### Computed work function and density of states near the Fermi level for films with (10-10) faces

For 10 films with (10-10) faces, the work function and density of states near the Fermi level were calculated with PBE using VASP and are given below. All structures had been relaxed with PBEsol prior to these calculations.

```
crystal          crystal structure                    film  work function (eV)  DOS within 0.2 eV of the Fermi level (states/eV per atom)
Ta4W2C3(10-10)                   –   8 Å, W at the surface                4.04                                                        0.6
HfWN2(10-10)                 P-3m1                  10.1 Å                3.12                                                        0.3
Ru2B3(10-10)              P6_3/mmc                  10.0 Å                5.01                                                        0.3
FeGe(10-10)                      –  7 Å, Ge at the surface                4.47                                                        0.8
RhB(10-10)               NiAs type                  11.6 Å                4.42                                                        0.2
GaCdNiSn(10-10)                  –  7 Å, Ga at the surface                4.03                                                        0.4
NiBi(10-10)              NiAs type                   7.1 Å                4.24                                                        0.9
Sc(10-10)                      hcp                   5.7 Å                3.46                                                        1.6
Al2Cu(10-10)             CdI2 type                   7.4 Å                4.10                                                        0.3
TiWGe(10-10)                 P-62m                  12.1 Å                4.28                                                        0.8
```

The work function and the density of states near the Fermi level show no clear relation in this table. With 5.01 eV, Ru2B3(10-10) shows the largest work function. HfWN2(10-10) shows the smallest, with 3.12 eV.